**Comparison of maximum shift of a host atom and maximum gap near the Fermi level across point defects in crystals that contain tungsten**

Below are the maximum shift of a host atom and maximum gap near the Fermi level of 20 point defects in crystals that contain tungsten. Every value was computed with PBE+D3(BJ) using VASP.

```
crystal     crystal structure                                                                      defect  max. shift of a host atom (Å)  max. gap near the Fermi level (eV)
W4SeS7                     Pm                            Se-on-S antisite (site 5 of 7), cell of 24 atoms                          0.022                               0.839
W2SeS3                   P3m1                            Se-on-S antisite (site 2 of 3), cell of 24 atoms                          0.026                               0.823
W4TeSe7                  P3m1                           Te-on-Se antisite (site 2 of 7), cell of 36 atoms                          0.076                               0.703
W3MoSe3S5                  Cm                                   S vacancy (site 3 of 5), cell of 23 atoms                          0.073                               0.579
W2Mo2Se5S3                 Pm                                   S vacancy (site 1 of 3), cell of 23 atoms                          0.106                               0.561
WSe2                 P6_3/mmc  H interstitial, +0.8% biaxial strain in the (0001) plane, cell of 25 atoms                          0.088                               0.553
WMoTeSe3                 P3m1                           Te-on-Se antisite (site 2 of 3), cell of 24 atoms                          0.046                               0.543
WMo3Se2S6                P3m1                           S-on-Se antisite (next to 3 Mo), cell of 36 atoms                          0.031                               0.529
W2MoSe2S4                  Cm                         Se vacancy (next to 1 Mo and 2 W), cell of 26 atoms                          0.101                               0.513
WMo3Se4S4                P3m1                                   S vacancy (site 1 of 4), cell of 35 atoms                          0.043                               0.494
WMoS4                   P-6m2                                   S vacancy (next to 3 W), cell of 23 atoms                          0.051                               0.450
WMoTe2S2                 P3m1                                          W-on-Mo antisite, cell of 24 atoms                          0.009                               0.440
W3MoS8                  P-6m2                                   S vacancy (site 1 of 4), cell of 47 atoms                          0.052                               0.397
WMoSeS3                    Cm                                                Se vacancy, cell of 35 atoms                          0.096                               0.385
W3MoSe4S4                  Cm                                  Se vacancy (site 4 of 4), cell of 23 atoms                          0.109                               0.384
WMoSe2S2                P-6m2      Se vacancy, −1.5% biaxial strain in the (0001) plane, cell of 23 atoms                          0.067                               0.380
W4Se5S3                    Pm                             S-on-W antisite (site 2 of 4), cell of 24 atoms                          0.076                               0.346
W4TeS7                   P3m1                                   W vacancy (site 3 of 4), cell of 35 atoms                          0.076                               0.319
WSeS                    P-3m1                                   S vacancy (site 1 of 2), cell of 35 atoms                          0.040                               0.291
WMoSe4                  P-6m2      Mo vacancy, −1.6% biaxial strain in the (0001) plane, cell of 23 atoms                          0.086                               0.285
```

The maximum gap near the Fermi level ranges from 0.285 eV for the Mo vacancy in WMoSe4 up to 0.839 eV for the Se-on-S antisite in W4SeS7. The table shows no clear relationship between the maximum shift of a host atom and the maximum gap near the Fermi level.